## Calculated change in volume per atom, substitution energy, distance to the site's neighbours and density of states near the Fermi level of point defects in crystals that contain germanium

This table covers 10 point defects in crystals that contain germanium. The columns give change in volume per atom, substitution energy, distance to the site's neighbours and density of states near the Fermi level, calculated with LDA in CP2K.

| crystal | crystal structure | defect | change in volume (%) | substitution energy (eV) | mean distance to neighbours (Å) | DOS within 0.4 eV of the Fermi level (states/eV per atom) |
|---|---|---|---|---|---|---|
| Si2Ge5Sn | P3m1 | As-doped, cell of 32 atoms | 0.61 | 0.316 | 2.4862 | 0.129 |
| Ge4SnC | P3m1 | Sb-doped, cell of 24 atoms | 1.18 | 0.238 | 2.5591 | 0.179 |
| SiGeSn2 | P3m1 | As-doped, cell of 32 atoms | 0.82 | 0.098 | 2.6645 | 0.180 |
| Si2Ge3Sn5 | R3m | Al-doped, cell of 30 atoms | −1.28 | 0.065 | 2.5819 | 0.110 |
| Si3Ge2C | P3m1 | Sb-doped, cell of 24 atoms | 2.54 | 1.167 | 2.4775 | 0.163 |
| SiGe2Pb | R3m | Sn-doped, cell of 28 atoms | −0.55 | −0.431 | 2.5584 | 0.099 |
| Si3Ge2SnC2 | Pmm2 | Sb-doped, +3% biaxial strain in the (001) plane, cell of 32 atoms | 1.40 | 0.001 | 2.6123 | 0.227 |
| GeSb2Te4 | R-3m | Ga-doped, cell of 28 atoms | −0.33 | −0.340 | 2.8952 | 0.465 |
| Si2Ge3Sn | P3m1 | In-doped, cell of 24 atoms | 2.24 | 0.447 | 2.5476 | 0.131 |
| Ge4Sn | R3m | As-doped, cell of 30 atoms | −0.64 | 0.328 | 2.4726 | 0.129 |

Sorted by substitution energy, the crystals show a mostly falling distance to the site's neighbours. A crystal with a higher substitution energy usually has a smaller distance to the site's neighbours. Compare As-doped SiGeSn2 and Sn-doped SiGe2Pb. For As-doped SiGeSn2, the substitution energy is 0.098 eV, for Sn-doped SiGe2Pb it is −0.431 eV. So the substitution energy of As-doped SiGeSn2 is higher. But the distance to the site's neighbours of As-doped SiGeSn2, 2.6645 Å, is larger than that of Sn-doped SiGe2Pb, 2.5584 Å. Sb-doped Si3Ge2C has the highest substitution energy in the table, 1.167 eV. The lowest substitution energy belongs to Sn-doped SiGe2Pb, with −0.431 eV.

Conditions: neutral defects, with atoms exchanged with the pure elements.